### Films that contain cadmium, electron affinity, band gap and mean nearest-neighbour distance from calculation

The table lists the calculated electron affinity, band gap and mean nearest-neighbour distance of 9 films that contain cadmium, obtained with PBEsol in VASP 6.6.1.

| crystal | crystal structure | film | electron affinity (eV) | band gap (eV) | mean nearest-neighbour distance (Å) |
|---|---|---|---|---|---|
| MgCd2HgSe4(010) | Cm | 8.6 Å | 4.392 | 1.395 | 2.57 |
| Cd3Te2Se(10-10) | – | 12 Å, Se at the surface | 4.377 | 1.136 | 2.69 |
| ZnCdSe2(010) | Cm | 10.3 Å | 4.158 | 1.563 | 2.46 |
| Cd2TeSe(110) | – | 9 Å, Te at the surface | 4.004 | 1.208 | 2.63 |
| ZnCdSeS(11-20) | R3m | 6.1 Å | 3.965 | 1.823 | 2.36 |
| MgCd2Te2Se(010) | Cm | 9.0 Å | 3.876 | 1.784 | 2.64 |
| MgZn2CdS4(11-20) | R3m | 5.9 Å | 3.598 | 2.441 | 2.31 |
| ZnCdHgTe3(11-20) | P3m1 | 4.5 Å | 3.450 | 1.805 | 2.66 |
| Mg2Cd3Te5(11-20) | R3m | 4.6 Å | 3.309 | 2.296 | 2.73 |

Of the crystals listed, MgCd2HgSe4(010) has the largest electron affinity (4.392 eV) and Mg2Cd3Te5(11-20) the smallest electron affinity (3.309 eV). In most cases the band gap is smaller where the electron affinity is larger. MgCd2HgSe4(010) departs from this: its electron affinity is larger than that of Cd3Te2Se(10-10) (4.392 eV against 4.377 eV), yet its band gap is larger (1.395 eV against 1.136 eV). The electron affinity of Cd2TeSe(110) (4.004 eV) is close to that of ZnCdSeS(11-20) (3.965 eV), while the band gap is 1.208 eV and 1.823 eV respectively. The mean electron affinity is 4.129 eV for the 6 crystals that contain selenium and 3.452 eV for the remainder.